## Crystals that contain lead: minimum optical phonon frequency and maximum zone-centre phonon frequency without LO shift

Calculated with PET-OMAD-S in UPET 0.3.1, the minimum optical phonon frequency and maximum zone-centre phonon frequency without LO shift of 9 crystals that contain lead are collected in the table below. The column of mean atomic mass needs no calculation, since it follows from the formula.

| crystal | structure | min. optical phonon at Γ (cm⁻¹) | mean atomic mass (u) | max. phonon at Γ, no LO shift (cm⁻¹) |
|---|---|---|---|---|
| ZnCu2PbS4 | I-42m | 70 | 66 | 309.6 |
| PbTiO3 | P4mm | 90 | 61 | 647.1 |
| PbAs2O6 | P-31m | 81 | 50 | 705.9 |
| CdPb2Te3 | P-3m1 | 48 | 152 | 115.1 |
| Mg2PbPBr3 | P4/mmm | 15 | 75 | 219.6 |
| Ge7Pb5 | P3 | 23 | 129 | 229.9 |
| MgPbS2 | I4/mcm | -59 | 74 | 348.8 |
| PtPb4 | Ccce | 27 | 205 | 110.6 |
| KPbAs | P6_3/mmc | -53 | 107 | 129.8 |

The maximum zone-centre phonon frequency without LO shift ranges from 110.6 cm⁻¹ for PtPb4 to 705.9 cm⁻¹ for PbAs2O6. Crystals with a higher mean atomic mass mostly have a lower maximum zone-centre phonon frequency without LO shift. With a mean atomic mass of 129 u, Ge7Pb5 exceeds Mg2PbPBr3 (75 u) in this respect, yet the maximum zone-centre phonon frequency without LO shift of Ge7Pb5, 229.9 cm⁻¹, is higher than that of Mg2PbPBr3, 219.6 cm⁻¹. Negative entries in the phonon table stand for imaginary frequencies. Where one appears, the structure is not stable in the form considered.